### Crystals that contain sulfur: calculated minimum direct gaps

For 10 crystals that contain sulfur, the table shows the minimum direct gaps. These were obtained from LAK calculations in VASP. Before these calculations, the structures were relaxed with PBEsol. The column with the mean atomic mass is not a computed result. It is derived from the formula.

```
crystal,structure,minimum direct gap (eV),mean atomic mass (u)
CdS,rock salt,3.2,72.2
InAgTeS,I2_12_12_1,0.9,95.6
Cd2SeS,R3m,1.5,84.0
Pb5TeSe2S2,R-3m,0.9,138.6
ZnS,zinc blende,3.3,48.7
Na2PS3,C2/m,3.7,28.9
Mg2SeS,P6_3mc,3.9,39.9
ZnS,R3m,3.3,48.7
GaBiS3,P2_1/m,2.1,75.0
Cd2SeS,Pmc2_1,1.7,84.0
```

In most cases, a higher mean atomic mass goes with a smaller minimum direct gap. The tendency fails for Mg2SeS and Na2PS3. Of the two, Mg2SeS has the higher mean atomic mass, with 39.9 u against 28.9 u. But the minimum direct gap of Mg2SeS is larger: 3.9 eV against 3.7 eV.